Crystals that contain germanium: effective hole mass, effective electron mass, volume per atom and density

Calculations with MS2 in VASP 6.6.1 provide the effective hole mass, effective electron mass, volume per atom and density of 14 crystals that contain germanium, which are given in the table below.

\begin{tabular}{lrrrrr}
\hline
crystal & structure & hole mass (mₑ) & electron mass (mₑ) & volume per atom (Å³) & density (g/cm³) \\
\hline
SiGe2SnO8 & C2/m & 1.4 & 0.25 & 9.7 & 6.02 \\
HfGeO4 & I4\_1/amd & 2.4 & 0.44 & 11.4 & 7.62 \\
HfGeO4 & Cmmm & 1.7 & 0.33 & 11.0 & 7.94 \\
CsGeCl3 & cubic perovskite & 0.1 & 0.18 & 29.2 & 3.55 \\
ZrSi2GeO8 & C2/m & 1.5 & 0.86 & 9.4 & 5.11 \\
GeSnO4 & Cmmm & 1.4 & 0.19 & 10.8 & 6.53 \\
Si5GeSnC5 & R3 & 0.6 & 0.36 & 12.6 & 4.31 \\
SiGeO4 & Cmmm & 1.3 & 0.33 & 8.6 & 5.27 \\
SiGe3O8 & Immm & 1.3 & 0.27 & 9.1 & 5.69 \\
Mg2GeO4 & spinel & 0.9 & 0.32 & 10.1 & 4.35 \\
ZrGeO4 & Pmn2\_1 & 1.8 & 0.38 & 11.2 & 5.63 \\
TiGeO3 & Amm2 & 0.7 & 1.06 & 12.0 & 4.66 \\
Ge3SnO8 & Immm & 1.4 & 0.20 & 10.2 & 6.30 \\
Si3GeSn2 & Imm2 & 0.2 & 0.20 & 25.2 & 4.34 \\
\hline
\end{tabular}

As the effective hole mass increases, the density mostly increases too. Not every pair follows this pattern. For ZrGeO4 the effective hole mass is 1.8 mₑ and for GeSnO4 it is 1.4 mₑ, so ZrGeO4 has the larger effective hole mass, yet the density of ZrGeO4, 5.63 g/cm³, is lower than the 6.53 g/cm³ of GeSnO4. HfGeO4 (Cmmm) shows the highest density in the table (7.94 g/cm³), while the lowest belongs to CsGeCl3 (3.55 g/cm³).